## Calculated effective electron mass, effective hole mass, elastic constant C11 and band gap for crystals that contain phosphorus

For 6 crystals that contain phosphorus, the effective electron mass, effective hole mass, elastic constant C11 and band gap were calculated with GFN1-xTB using tblite 0.8.0, and the results are collected in the table.

```
crystal,structure,electron mass (mₑ),hole mass (mₑ),C11 (GPa),band gap (eV)
B4P3N,P6_3mc,0.97,0.399,430.63,2.313
B4P3N,P-43m,0.92,0.313,366.09,2.042
B2PN,R3m,0.70,0.321,412.34,1.303
BP,wurtzite,0.54,0.293,360.80,2.569
B4SbP3,P-43m,0.54,0.200,266.70,1.570
BP,zinc blende,0.52,0.238,304.51,2.084
```

The elastic constant C11 and the effective hole mass put the crystals in exactly the same order. A mean elastic constant C11 of 403.02 GPa was found for the 3 crystals that contain nitrogen, and one of 310.67 GPa for all others.